Below are maximum atomic spin moment and gap between filled and empty levels for 16 point defects in crystals that contain tantalum. The values come from r2SCAN calculations run in the unnamed code. Before these calculations, all structures had been relaxed with PBEsol.

| crystal | crystal structure | defect | max. spin moment of an atom (μB) | gap between filled and empty levels (eV) |
|---|---|---|---|---|
| SrTaNO2 | C2/m | Ta vacancy (site 2 of 3), cell of 39 atoms | 0.89 | 0.000 |
| K2TaSbO6 | Fm-3m | close pair of N dopants, cell of 40 atoms | 0.71 | 0.000 |
| LiTa2AgO6 | R3 | Sn-doped, cell of 40 atoms | 0.16 | 0.000 |
| Li5TaO5 | C2/m | Ta interstitial, cell of 34 atoms | 0.20 | 0.186 |
| TaVAl2O8 | Cm | O vacancy (site 5 of 8), cell of 35 atoms | 0.69 | 0.513 |
| Ba2LaTaO6 | C2/m | Ag-doped, cell of 40 atoms | 0.29 | 0.575 |
| TaNbAl2N4O2 | P1 | N vacancy (site 1 of 4), cell of 29 atoms | 0.14 | 0.640 |
| Ta3VO10 | Pm | 5% N | 0.61 | 0.644 |
| MgTa2O6 | Pmn2_1 | Ta vacancy, cell of 35 atoms | 0.91 | 0.729 |
| Y2TaNbO8 | C2 | middle pair of N dopants, cell of 24 atoms | 1.25 | 0.896 |
| KNaTa2O6 | P4/mmm | N-doped, cell of 40 atoms | 0.59 | 1.009 |
| MgTiTa2O8 | P2 | Ru-doped, cell of 24 atoms | 1.50 | 1.153 |
| Ta3NbO10 | Amm2 | N-doped, cell of 28 atoms | 0.58 | 1.323 |
| TaAlO4 | C2/m | P-doped, cell of 36 atoms | 0.38 | 1.442 |
| Ta2O5 | Cmmm | 10% N, +0.8% biaxial strain in the (001) plane | 0.57 | 1.567 |
| TaSbO5 | Pm | N-doped, cell of 28 atoms | 0.73 | 2.045 |

Across these crystals, maximum atomic spin moment does not follow gap between filled and empty levels in any clear way.